# Films with (110) faces and their ionisation energy, electron affinity and band gap

The table below lists the ionisation energy, electron affinity and band gap of 8 films with (110) faces, all calculated with rSCAN in VASP 6.6.1. Before these calculations, the structures had been relaxed with a different method, PBE.

| crystal | crystal structure | film | ionisation energy (eV) | electron affinity (eV) | band gap (eV) |
|---|---|---|---|---|---|
| AlSb(110) | zinc blende | 19.8 Å | 5.1 | 4.202 | 0.9 |
| PbSe(110) | rock salt | 13.2 Å | 4.9 | 3.732 | 1.2 |
| PbS(110) | rock salt | 8.5 Å | 4.9 | 3.261 | 1.7 |
| AgGaS2(110) | I-42d | 4.1 Å | 6.6 | 3.868 | 2.8 |
| MgTe(110) | zinc blende | 16.1 Å | 6.2 | 3.235 | 2.9 |
| BeSiN2(110) | I-42d | 5.8 Å | 6.6 | 3.138 | 3.4 |
| CsI(110) | CsCl type | 16.5 Å | 5.2 | 1.286 | 3.9 |
| Na2BrF(110) | P4/mmm | 8.4 Å | 6.9 | 1.773 | 5.2 |

On the whole, crystals with a higher ionisation energy also have a larger band gap, though the pattern is not without exceptions. One exception is AgGaS2(110) compared with CsI(110). Although the ionisation energy of AgGaS2(110) is higher, at 6.6 eV against 5.2 eV, its band gap of 2.8 eV is smaller than the 3.9 eV of CsI(110).